### Volume per atom and maximum atomic spin moment of crystals of space group R-3m

Below are the volume per atom and maximum atomic spin moment of 9 crystals of space group R-3m. All values come from PBE+U calculations run in VASP.

| crystal | volume per atom (Å³) | max. spin moment of an atom (μB) |
|---|---|---|
| SrEu4Br10 | 34.3 | 6.74 |
| Cs4SrNi3F12 | 18.3 | 1.84 |
| Cs2Mn3CoF12 | 17.0 | 4.41 |
| K2NaCr3F12 | 16.1 | 2.90 |
| CsRb2Ni3F9 | 16.0 | 1.83 |
| K4CdNi3F12 | 15.6 | 1.83 |
| Nb3Cr2Sb3O14 | 12.0 | 2.97 |
| Li2Cr3SbO8 | 11.1 | 2.97 |
| Li5CrFe4O10 | 9.4 | 4.28 |

The maximum atomic spin moment and the volume per atom show no clear relation in this table.